### Films with (11-20) faces that contain iodine: surface energy, ionisation energy, electron affinity and minimum direct gap

Listed here are surface energy, ionisation energy, electron affinity and minimum direct gap for 9 films with (11-20) faces that contain iodine. They were obtained from calculations with GPAW at the PBEsol level.

| crystal | crystal structure | film | surface energy (J/m²) | ionisation energy (eV) | electron affinity (eV) | minimum direct gap (eV) |
|---|---|---|---|---|---|---|
| LuCuIN(11-20) | P3m1 | 5.6 Å | 0.779 | 3.842 | 2.818 | 1.19 |
| BaSrPI(11-20) | R3m | 4.6 Å | 0.504 | 3.285 | 1.890 | 1.39 |
| AgAuI2(11-20) | R3m | 4.6 Å | 0.090 | 4.972 | 3.409 | 1.56 |
| Zn2AsI(11-20) | P3m1 | 8.3 Å | 0.260 | 5.201 | 3.622 | 1.58 |
| Hg2AsI(11-20) | R3m | 4.5 Å | 0.086 | 5.631 | 3.612 | 2.10 |
| Cd2AsI(11-20) | R3m | 4.5 Å | 0.188 | 5.567 | 3.447 | 2.28 |
| Tl3IBr2(11-20) | P-6m2 | 4.5 Å | 0.115 | 5.252 | 2.679 | 2.85 |
| Na3I2Br(11-20) | P-6m2 | 8.6 Å | 0.185 | 6.205 | 2.583 | 3.63 |
| KNaI2(11-20) | R-3m | 4.7 Å | 0.162 | 5.662 | 1.966 | 3.70 |

The largest minimum direct gap in the table belongs to KNaI2(11-20) (3.70 eV), the smallest to LuCuIN(11-20) (1.19 eV). The minimum direct gap and the ionisation energy broadly rise together: a larger minimum direct gap usually comes with a higher ionisation energy. Tl3IBr2(11-20) and Hg2AsI(11-20) do not follow this tendency. Tl3IBr2(11-20) has the larger minimum direct gap (2.85 eV against 2.10 eV), but its ionisation energy (5.252 eV) is lower than that of Hg2AsI(11-20) (5.631 eV).